Point defects in crystals that contain carbon: calculated change in volume per atom, gap between filled and empty levels and distance to the site's neighbours

The values in this table were calculated, not taken from elsewhere: change in volume per atom, gap between filled and empty levels and distance to the site's neighbours for 18 point defects in crystals that contain carbon, from r2SCAN+rVV10 runs in the unnamed code.

```
crystal   crystal structure                                                              defect  change in volume (%)  gap between filled and empty levels (eV)  mean distance to neighbours (Å)
AgBC4N4               P-43m                                          Ga-doped, cell of 40 atoms                  5.31                                      4.42                            1.944
ZnCN2                 I-42d                                          Se-doped, cell of 32 atoms                  5.11                                      1.25                            1.918
SiC                  P6_3mc                                                            16.7% Mo                  4.02                                      0.00                            2.035
Al4C3                  R-3m                                          Sb-doped, cell of 63 atoms                  3.94                                      0.00                            2.439
C                      R-3m                                                             1.92% S                  3.13                                      0.04                            1.718
SrC2                 I4/mmm                                          Ba-doped, cell of 24 atoms                  2.70                                      1.90                            3.001
Al4CO4               Cmc2_1                                                            6.25% Pb                  2.51                                      0.98                            2.275
MnCN2                  R-3m                                           S-doped, cell of 32 atoms                  2.51                                      0.00                            1.583
CuCSN                   R3m                                          Al-doped, cell of 52 atoms                  1.04                                      0.46                            1.725
CaCO3                  R-3c                                           N-doped, cell of 40 atoms                  0.61                                      2.30                            1.309
Sc4C3                 I-43d                                          In-doped, cell of 28 atoms                  0.56                                      0.59                            2.280
TiSiC2                  R3m  Zr-doped, −1% biaxial strain in the (0001) plane, cell of 64 atoms                  0.48                                      1.45                            2.126
Y2CN2O2            P6_3/mmc                                           B-doped, cell of 42 atoms                  0.33                                      0.00                            1.329
HgCN2                P2_1/c                                          Au-doped, cell of 32 atoms                  0.32                                      0.00                            1.978
KCSN                   Pbcm                                           O-doped, cell of 32 atoms                 -0.14                                      1.79                            1.224
Al4SeC2S                I-4                                          Cl-doped, cell of 64 atoms                 -0.26                                      0.00                            2.563
Si3PbC4                P3m1                                          Ga-doped, cell of 32 atoms                 -3.01                                      0.00                            2.001
SiC2N4                Pn-3m                                          Ge-doped, cell of 56 atoms                 -5.56                                      2.99                            1.621
```

In this table the change in volume per atom and the distance to the site's neighbours showed no clear relation.